Table of volume per atom and effective electron mass for crystals that contain indium

The table holds calculated volume per atom and effective electron mass. It covers 11 crystals that contain indium. The method is PBEsol, and the program is GPAW.

```
crystal	volume per atom (Å³)	electron mass (mₑ)
YSc4InN6 (Cm)	11.9	0.27
ScInO3 (R3c)	12.1	0.39
InAsF4 (Cmmm)	18.1	0.59
GaInS3 (C2/m)	21.6	0.12
Cs2InBiF6 (Fm-3m)	22.4	0.41
AlInP2 (P-4m2)	22.7	0.33
Li2In2SeS3 (C2)	23.3	0.26
AlGaInAs3 (Fdd2)	24.5	0.04
In2CdS4 (Ama2)	25.2	0.17
NaIn3P2Te2 (P-4m2)	30.8	0.08
InAlSb2 (P3m1)	31.5	0.05
```

The volumes per atom mostly run against the effective electron masses. A crystal with a larger effective electron mass usually has a smaller volume per atom. Compare Cs2InBiF6 with YSc4InN6. The effective electron mass of Cs2InBiF6, 0.41 mₑ, is larger than the 0.27 mₑ of YSc4InN6. The volume per atom of Cs2InBiF6, 22.4 Å³, is larger than the 11.9 Å³ of YSc4InN6. This goes against the tendency. The effective electron mass ranges from 0.04 mₑ for AlGaInAs3 to 0.59 mₑ for InAsF4.

The data do not establish that all of these crystals can be made. A number of them have only been calculated.